Table of distance to the site's neighbours, change in volume per atom and gap between filled and empty levels, selenium-doped crystals that contain sulfur

The table lists the distance to the site's neighbours, change in volume per atom and gap between filled and empty levels of 13 selenium-doped crystals that contain sulfur. All values were calculated with r2SCAN in the unnamed code.

```
crystal    crystal structure                      defect  mean distance to neighbours (Å)  change in volume (%)  gap between filled and empty levels (eV)
ZnS                   P6_3mc  Se-doped, cell of 36 atoms                             2.64                   2.1                                     1.499
CuBS2                  I-42d  Se-doped, cell of 32 atoms                             2.07                   1.2                                     1.914
ZnCu2SiS4             Pmn2_1  Se-doped, cell of 32 atoms                             2.38                   1.1                                     1.707
Mg2Zn3S5                 R3m  Se-doped, cell of 30 atoms                             2.48                   1.0                                     2.886
ZnHgS2                P6_3mc  Se-doped, cell of 32 atoms                             2.51                   0.9                                     0.796
CdCu2SnS4              I-42m  Se-doped, cell of 32 atoms                             2.52                   0.9                                     0.269
CdAg2SiS4             Pmn2_1  Se-doped, cell of 32 atoms                             2.27                   0.9                                     1.429
ZnAg2SiS4                 Pc  Se-doped, cell of 32 atoms                             2.52                   0.9                                     2.169
ZnAg2SnS4              I-42m  Se-doped, cell of 32 atoms                             2.59                   0.9                                     0.601
RbLaS2                  R-3m  Se-doped, cell of 28 atoms                             3.03                   0.8                                     2.957
ZnCdHgS3                  Cm  Se-doped, cell of 36 atoms                             2.62                   0.7                                     1.058
ScIn3S6                   R3  Se-doped, cell of 30 atoms                             2.72                   0.7                                     1.793
SrS                rock salt  Se-doped, cell of 54 atoms                             3.07                   0.5                                     2.905
```

A larger distance to the site's neighbours usually goes with a smaller change in volume per atom in this table. The trend fails for Se-doped ZnS against Se-doped CdAg2SiS4. Distance to the site's neighbours: 2.64 Å and 2.27 Å. Change in volume per atom: 2.1 % and 0.9 %. The change in volume per atom of Se-doped ZnS is larger despite the larger distance to the site's neighbours. The distance to the site's neighbours hardly separates Se-doped ZnS (2.64 Å) from Se-doped ZnCdHgS3 (2.62 Å). The change in volume per atom does, at 2.1 % and 0.7 %. The change in volume per atom spans from 0.5 % for Se-doped SrS to 2.1 % for Se-doped ZnS.